**Degree of spin polarisation near the Fermi level and formation energy for a set of crystals that contain ruthenium**

Listed below are the degree of spin polarisation near the Fermi level and formation energy of 14 crystals that contain ruthenium, as calculated with LDA in GPAW 26.7.0. The mean atomic mass is not a result of the calculations. It follows directly from the chemical formula.

```
crystal                degree of spin polarisation (%)  mean atomic mass (u)  formation energy (eV/atom)
PtRu7 (P4/mmm)                                    0.27                112.82                       0.523
CoIrRu (P3m1)                                     0.59                117.41                       0.092
CoRuSi (half-Heusler)                             1.90                 62.70                      -0.069
SrCaRu2O6 (Imm2)                                  3.07                 42.58                      -2.173
Ba2TaRuO6 (P4/mmm)                                5.91                 65.27                      -2.816
CoRuAs (P4/nmm)                                   7.26                 78.31                      -0.115
FeRu (Cmmm)                                       8.99                 78.46                       0.343
CoRu (Cmmm)                                      28.51                 80.00                       0.445
FeRu (CsCl type)                                 31.50                 78.46                       0.244
FeRu2Sn (Heusler)                                39.37                 94.17                       0.068
FeCoRuSi (F-43m)                                 44.81                 60.98                      -0.322
CoRu (CsCl type)                                 53.47                 80.00                       0.367
TaMnAlRu (F-43m)                                 54.82                 90.98                      -0.440
AlRuBi2O6 (I4/m)                                 63.04                 64.20                      -1.757
```

Knowing the degree of spin polarisation near the Fermi level of a crystal here says little about its formation energy. At the top end of the degree of spin polarisation near the Fermi level range stands AlRuBi2O6 with 63.04 %. The bottom end is PtRu7 with 0.27 %.